The table lists estimated Vickers hardness and transverse speed of sound for 14 crystals that contain arsenic, all computed with PBE in VASP 6.6.1.

| crystal | structure | estimated Vickers hardness (GPa) | transverse speed of sound (km/s) |
|---|---|---|---|
| AlBAs2 | P3m1 | 8.7 | 3.72 |
| Al2SbAs | P3m1 | 4.9 | 2.88 |
| B6As2PN3 | P31m | 20.2 | 5.65 |
| Ga2AsN | P-4m2 | 6.8 | 2.85 |
| Al5AsP4 | I-4 | 6.9 | 4.20 |
| Al2Ga2SbAs2P | P2 | 5.8 | 3.01 |
| GaAl3As4 | P-43m | 6.0 | 3.18 |
| B6Sb3AsP2 | P31m | 15.9 | 4.54 |
| In4AsN3 | P-43m | 5.7 | 2.44 |
| AlGa3SbAs2P | Cm | 5.8 | 2.90 |
| GaBAs2 | P-4m2 | 9.7 | 3.53 |
| Ga3AsP2 | I-4m2 | 7.2 | 3.29 |
| Al5As4P | R3m | 6.2 | 3.50 |
| Al4SbAs2P | Pmm2 | 5.8 | 3.30 |

Crystals with a higher transverse speed of sound mostly have a higher estimated Vickers hardness too. One exception is Al4SbAs2P. Its transverse speed of sound is higher than that of Ga2AsN (3.30 km/s vs 2.85 km/s), but its estimated Vickers hardness is lower (5.8 GPa vs 6.8 GPa). The highest transverse speed of sound belongs to B6As2PN3 (5.65 km/s) and the lowest to In4AsN3 (2.44 km/s). For the 4 entries that contain boron, the transverse speed of sound averages 4.36 km/s. The remaining ones average 3.15 km/s.